Calculated outward shift of the neighbours and gap between filled and empty levels for point defects in crystals that contain selenium

For 10 point defects in crystals that contain selenium, we calculated the outward shift of the neighbours and gap between filled and empty levels with rev-vdW-DF2, running VASP. Here is what came out.

| crystal | crystal structure | defect | mean outward shift of neighbours (Å) | gap between filled and empty levels (eV) |
|---|---|---|---|---|
| GeSb2Se4 | R3m | Se-on-Ge antisite, cell of 28 atoms | 0.231 | 0.094 |
| PdPtSe2S2 | P2_1/c | Se-on-S antisite, cell of 24 atoms | 0.049 | 0.250 |
| Mo4Se3S5 | P3m1 | S vacancy (site 1 of 5), cell of 35 atoms | 0.001 | 0.021 |
| WMoSe3S | P3m1 | Mo-on-W antisite, cell of 24 atoms | -0.003 | 0.782 |
| Mo4Te5SeS2 | Pm | Te vacancy (site 4 of 5), cell of 23 atoms | -0.033 | 0.000 |
| MoTeSe | P-6m2 | Se-on-Te antisite, −0.75% biaxial strain in the (0001) plane, cell of 24 atoms | -0.033 | 0.452 |
| WMo3Se8 | Pmm2 | Mo-on-Se antisite (site 4 of 4), cell of 24 atoms | -0.064 | 0.000 |
| W3MoSe3S5 | Pm | Mo-on-Se antisite (next to 1 Mo and 2 W), cell of 24 atoms | -0.077 | 0.000 |
| Mo2TeSe3 | P3m1 | Mo-on-Se antisite (site 2 of 3), cell of 24 atoms | -0.122 | 0.000 |
| Ga4Se3S | P3m1 | Ga vacancy (site 1 of 8), cell of 47 atoms | -0.659 | 0.000 |

On the whole, the gap between filled and empty levels follows the outward shift of the neighbours upward, although some crystals may not fit the trend. The Se-on-Ge antisite in GeSb2Se4 and the Mo-on-W antisite in WMoSe3S go against this. The outward shift of the neighbours of the Se-on-Ge antisite in GeSb2Se4 is larger (0.231 Å versus -0.003 Å), but its gap between filled and empty levels, 0.094 eV, is smaller than the 0.782 eV of the Mo-on-W antisite in WMoSe3S.